This table collects calculated density of states near the Fermi level and substitution energy for 11 phosphorus-doped crystals that contain carbon, obtained with PBE in VASP 6.6.1.

\begin{tabular}{lrrrr}
\hline
crystal & crystal structure & defect & DOS within 0.4 eV of the Fermi level (states/eV per atom) & substitution energy (eV) \\
\hline
Si4GeSnC4 & P3m1 & P-doped, cell of 30 atoms & 0.17 & 0.7 \\
Ti3NbC4 & R-3m & P-doped, cell of 32 atoms & 0.27 & 0.9 \\
Nb2AlC & R-3m & P-doped, cell of 28 atoms & 0.59 & 1.5 \\
Nb3AlCN3 & Pmm2 & P-doped, cell of 32 atoms & 0.36 & 1.5 \\
Nb2W3C2N3 & P-6m2 & P-doped, cell of 40 atoms & 0.29 & 1.2 \\
Ta4C3 & R3m & P-doped, cell of 28 atoms & 0.33 & 2.0 \\
TaSi5C6 & P3m1 & P-doped, cell of 48 atoms & 0.19 & 1.5 \\
ZrC & rock salt & P-doped, cell of 32 atoms & 0.18 & 0.1 \\
Ta3NbC4 & Cmmm & P-doped, cell of 32 atoms & 0.33 & 1.8 \\
Hf3TiC4 & R-3m & P-doped, cell of 32 atoms & 0.17 & 0.3 \\
Nb2WCN2 & P3m1 & P-doped, cell of 24 atoms & 0.16 & 1.1 \\
\hline
\end{tabular}

Of all entries, P-doped Nb2AlC has the highest density of states near the Fermi level, 0.59 states/eV per atom, and P-doped Nb2WCN2 the lowest, 0.16 states/eV per atom. In this table, substitution energy and density of states near the Fermi level tend to rise together.

The tendency does not hold for P-doped Nb2WCN2 and P-doped ZrC. With 1.1 eV against 0.1 eV, P-doped Nb2WCN2 leads in substitution energy, while its density of states near the Fermi level of 0.16 states/eV per atom is lower than the 0.18 states/eV per atom of P-doped ZrC. The 6 crystals that contain niobium have a mean density of states near the Fermi level of 0.33 states/eV per atom, the others a mean of 0.21 states/eV per atom.

Defect energies are for neutral defects, with atoms exchanged with the pure elements.